**Minimum direct gap, electron affinity and ionisation energy for a set of films that contain magnesium**

The following values of the minimum direct gap, electron affinity and ionisation energy refer to 7 films that contain magnesium and were obtained from PBE+D3 calculations performed with GPAW. All structures used here were previously relaxed with PBEsol.

```
crystal           crystal structure    film  minimum direct gap (eV)  electron affinity (eV)  ionisation energy (eV)
MgGeN2(11-20)                  P3m1   4.8 Å                      0.9                    4.27                     5.2
Mg2ZnCdO4(11-20)               P3m1   8.3 Å                      1.6                    4.06                     5.7
MgCdSe2(110)                  I-42d  12.7 Å                      1.9                    4.07                     6.0
Mg2AsCl(11-20)                  R3m   4.4 Å                      2.1                    3.63                     5.4
MgTe(10-10)                  P6_3mc   7.9 Å                      2.1                    3.78                     5.8
MgO(110)                  rock salt  17.9 Å                      2.2                    2.42                     4.6
Mg3H2Cl4(100)                I4/mmm   3.6 Å                      4.2                    3.21                     7.3
```

The largest electron affinity in the table belongs to MgGeN2(11-20) (4.27 eV), the smallest to MgO(110) (2.42 eV). Taken as a whole, the data suggest that a larger electron affinity is usually accompanied by a smaller minimum direct gap. An exception is MgCdSe2(110) compared with Mg2ZnCdO4(11-20): its electron affinity is larger, 4.07 eV against 4.06 eV, yet its minimum direct gap, 1.9 eV, is larger than the 1.6 eV of Mg2ZnCdO4(11-20).